The 13 crystals of space group R3m in this table are compared by shear modulus and transverse speed of sound. The calculations used rigid-ion Morse and were run in LAMMPS.

```
crystal      shear modulus (GPa)  transverse speed of sound (km/s)
Mg3Al2O6                      31                             3.111
MgCoO2                        31                             2.817
Mg2Zn3O5                      35                             2.753
Mg2Zn5O7                      36                             2.689
MgSc2O4                       52                             3.930
Sc2ZnO4                       55                             3.626
CaMgFe4O8                     60                             3.649
CaZnO2                        64                             3.560
ScZnAlO4                      72                             4.009
MgSc3ZnAlO8                   76                             4.362
MgScZnAl3O8                   82                             4.503
TiZnNi3SiO8                   87                             4.067
Al2O3                         94                             4.948
```

In most of the table, where the shear modulus is higher, the transverse speed of sound is higher as well. CaZnO2 and MgSc2O4 run against this tendency. Although the shear modulus of CaZnO2 is higher, 64 GPa as against 52 GPa, its transverse speed of sound (3.560 km/s) is lower than that of MgSc2O4 (3.930 km/s). The mean transverse speed of sound is 4.187 km/s for the 5 crystals that contain aluminium and 3.386 km/s for all others. Of the crystals listed, Al2O3 has the highest transverse speed of sound, 4.948 km/s, and Mg2Zn5O7 has the lowest, 2.689 km/s.